### Calculated band gap, ionisation energy and electron affinity for films that contain aluminium

I calculated the band gap, ionisation energy and electron affinity of 6 films that contain aluminium with PBE+D3 in GPAW 26.7.0, and the table below lists the results. The geometries come from an earlier relaxation with LDA.

| crystal | crystal structure | film | band gap (eV) | ionisation energy (eV) | electron affinity (eV) |
|---|---|---|---|---|---|
| Al3AsP2(100) | Imm2 | 3.9 Å | 2.16 | 5.89 | 3.7 |
| Al2Ga2In2SbAs5(11-20) | – | 8 Å, Sb at the surface | 0.99 | 4.94 | 4.0 |
| AlGaInAs3(11-20) | – | 8 Å, As at the surface | 1.08 | 5.07 | 4.0 |
| Al2Ga2In2As5P(11-20) | – | 8 Å, P at the surface | 1.13 | 5.16 | 4.0 |
| Al2Ga2In2As5N(11-20) | – | 8 Å, N at the surface | 0.96 | 5.04 | 4.1 |
| AlGaO3(001) | C2/m | 22.0 Å | 1.69 | 6.81 | 5.1 |

As a rule, a higher ionisation energy goes with a larger band gap in this table. Al2Ga2In2As5N(11-20) does not fit this: its ionisation energy is higher than that of Al2Ga2In2SbAs5(11-20) (5.04 eV against 4.94 eV), yet its band gap is smaller (0.96 eV against 0.99 eV). Al3AsP2(100) has the largest band gap in the table, 2.16 eV, and Al2Ga2In2As5N(11-20) the smallest, 0.96 eV.